Calculations with PBEsol in VASP 6.6.1 gave density of states near the Fermi level and work function for 18 films with (10-10) faces that contain yttrium, as tabulated below.

```
crystal	crystal structure	film	DOS within 0.2 eV of the Fermi level (states/eV per atom)	work function (eV)
La2Y(10-10)	–	10 Å, Y at the surface	2.0	3.33
LuY(10-10)	R-3m	7.0 Å	2.0	3.21
Y(10-10)	hcp	15.6 Å	1.9	3.36
CsY(10-10)	–	8 Å, Cs at the surface	1.8	2.29
Cs5Rb2Y7(10-10)	–	8 Å, Rb at the surface	1.7	2.34
Cs5K2Y7(10-10)	–	8 Å, K at the surface	1.7	2.41
Cs5Na2Y7(10-10)	–	8 Å, Na at the surface	1.5	2.15
YOs2(10-10)	P6_3/mmc	9.1 Å	1.3	3.22
Y3Mg3AlTl2(10-10)	–	13 Å, Al at the surface	0.8	3.33
Y3Mg3InTl2(10-10)	–	13 Å, In at the surface	0.7	3.45
YMgTl(10-10)	–	13 Å, Tl at the surface	0.6	3.43
Y3Ga3Au2Pt4(10-10)	–	11 Å, Au at the surface	0.6	3.74
Y3Ga3Pd2Pt4(10-10)	–	11 Å, Pd at the surface	0.5	3.56
Y3Mg3Tl2Au(10-10)	–	13 Å, Au at the surface	0.5	3.12
YGaPt2(10-10)	–	11 Å, Pt at the surface	0.5	3.76
Y2CO(10-10)	R-3m	6.0 Å	0.5	3.45
YInBiTe3(10-10)	–	8 Å, Y at the surface	0.3	4.93
YSc2N3(10-10)	P-3m1	11.3 Å	0.3	3.65
```

LuY(10-10) and YOs2(10-10) have nearly the same work function, 3.21 eV and 3.22 eV, but clearly different density of states near the Fermi level: 2.0 states/eV per atom against 1.3 states/eV per atom. Crystals with a larger work function mostly have a lower density of states near the Fermi level. Compare La2Y(10-10) and Cs5Na2Y7(10-10): La2Y(10-10) has the larger work function (3.33 eV, 2.15 eV), yet its density of states near the Fermi level of 2.0 states/eV per atom is higher than that of Cs5Na2Y7(10-10), 1.5 states/eV per atom. The 4 entries that contain caesium have an average density of states near the Fermi level of 1.7 states/eV per atom, compared with 0.9 states/eV per atom for all other entries.